The entries in the table are the mean nearest-neighbour distance and band gap of 12 crystals of space group Cmc2_1, computed with r2SCAN in GPAW 26.7.0.

| crystal | mean nearest-neighbour distance (Å) | band gap (eV) |
|---|---|---|
| Pd2As | 2.5067 | 0.00 |
| Na2Se3 | 2.6609 | 0.83 |
| TaInO4 | 1.9564 | 2.96 |
| MoP2 | 2.2702 | 0.00 |
| Pt4Si3Ge | 2.4292 | 0.00 |
| Cs2S3 | 2.6355 | 1.66 |
| Na6ZnSe2S2 | 2.6324 | 2.42 |
| GeSnSe2 | 2.6411 | 0.44 |
| Ga2InAs3 | 2.4874 | 0.65 |
| Li2S3 | 2.2617 | 1.78 |
| Si3Ge2C | 2.0783 | 1.08 |
| Na2Se2S | 2.5303 | 0.99 |

The mean nearest-neighbour distance ranges from 1.9564 Å for TaInO4 to 2.6609 Å for Na2Se3. Between the mean nearest-neighbour distance and the band gap there is no clear relation in this table. In mean nearest-neighbour distance, Cs2S3 and GeSnSe2 hardly differ (2.6355 Å against 2.6411 Å). In band gap, however, they are well apart, at 1.66 eV and 0.44 eV.